Maximum atomic spin moment, distance to the site's neighbours, change in volume per atom and maximum gap near the Fermi level for a set of point defects in crystals that contain iodine

The table lists the maximum atomic spin moment, distance to the site's neighbours, change in volume per atom and maximum gap near the Fermi level of 14 point defects in crystals that contain iodine, calculated with PBE+D3(BJ) in VASP.

```json
[
  {"crystal": "TiPI", "crystal structure": "P3m1", "defect": "Se-doped, cell of 27 atoms", "max. spin moment of an atom (μB)": 0.13, "mean distance to neighbours (Å)": 2.55, "change in volume (%)": 1.035, "max. gap near the Fermi level (eV)": 0.593},
  {"crystal": "SbSI", "crystal structure": "Pnma", "defect": "As-doped, cell of 24 atoms", "max. spin moment of an atom (μB)": 0.16, "mean distance to neighbours (Å)": 2.74, "change in volume (%)": 0.809, "max. gap near the Fermi level (eV)": 1.039},
  {"crystal": "Sb4S4I3Br", "crystal structure": "Pm", "defect": "As-doped, cell of 24 atoms", "max. spin moment of an atom (μB)": 0.16, "mean distance to neighbours (Å)": 2.74, "change in volume (%)": 0.726, "max. gap near the Fermi level (eV)": 0.931},
  {"crystal": "MgCdI2Br2", "crystal structure": "Pmm2", "defect": "12.5% Te", "max. spin moment of an atom (μB)": 0.42, "mean distance to neighbours (Å)": 2.76, "change in volume (%)": 0.669, "max. gap near the Fermi level (eV)": 1.558},
  {"crystal": "SbI3Cl8", "crystal structure": "P-1", "defect": "16.7% Se", "max. spin moment of an atom (μB)": 0.18, "mean distance to neighbours (Å)": 2.50, "change in volume (%)": 0.597, "max. gap near the Fermi level (eV)": 0.612},
  {"crystal": "CdPbI4", "crystal structure": "P3m1", "defect": "Au-doped, cell of 24 atoms", "max. spin moment of an atom (μB)": 0.27, "mean distance to neighbours (Å)": 3.01, "change in volume (%)": -0.178, "max. gap near the Fermi level (eV)": 1.177},
  {"crystal": "BeI2", "crystal structure": "Ibam", "defect": "Cu-doped, cell of 30 atoms", "max. spin moment of an atom (μB)": 0.29, "mean distance to neighbours (Å)": 2.57, "change in volume (%)": -0.210, "max. gap near the Fermi level (eV)": 3.294},
  {"crystal": "SnPb2I4Br2", "crystal structure": "P3m1", "defect": "Te-doped, cell of 36 atoms", "max. spin moment of an atom (μB)": 0.27, "mean distance to neighbours (Å)": 3.12, "change in volume (%)": -0.335, "max. gap near the Fermi level (eV)": 1.600},
  {"crystal": "CdHgI2Br2", "crystal structure": "P-4m2", "defect": "Te-doped, cell of 24 atoms", "max. spin moment of an atom (μB)": 0.43, "mean distance to neighbours (Å)": 2.77, "change in volume (%)": -0.678, "max. gap near the Fermi level (eV)": 0.336},
  {"crystal": "MgI2", "crystal structure": "CdI2 type", "defect": "Se-doped, cell of 27 atoms", "max. spin moment of an atom (μB)": 0.41, "mean distance to neighbours (Å)": 2.64, "change in volume (%)": -0.735, "max. gap near the Fermi level (eV)": 3.067},
  {"crystal": "Hg3AsSe4I", "crystal structure": "P6_3mc", "defect": "P-doped, cell of 36 atoms", "max. spin moment of an atom (μB)": 0.15, "mean distance to neighbours (Å)": 2.43, "change in volume (%)": -0.838, "max. gap near the Fermi level (eV)": 0.729},
  {"crystal": "PbI2", "crystal structure": "CdI2 type", "defect": "Ga-doped, −0.75% biaxial strain in the (0001) plane, cell of 27 atoms", "max. spin moment of an atom (μB)": 0.29, "mean distance to neighbours (Å)": 3.02, "change in volume (%)": -1.171, "max. gap near the Fermi level (eV)": 1.327},
  {"crystal": "CdI2", "crystal structure": "P3m1", "defect": "4.17% Se", "max. spin moment of an atom (μB)": 0.26, "mean distance to neighbours (Å)": 2.72, "change in volume (%)": -1.238, "max. gap near the Fermi level (eV)": 1.975},
  {"crystal": "Bi4I3Br", "crystal structure": "Cm", "defect": "Si-doped, cell of 24 atoms", "max. spin moment of an atom (μB)": 0.16, "mean distance to neighbours (Å)": 2.85, "change in volume (%)": -2.074, "max. gap near the Fermi level (eV)": 0.237}
]
```

Of all crystals listed, Se-doped TiPI has the largest change in volume per atom (1.035 %), while Si-doped Bi4I3Br has the smallest change in volume per atom (-2.074 %). The distance to the site's neighbours does not follow the change in volume per atom in any clear way here.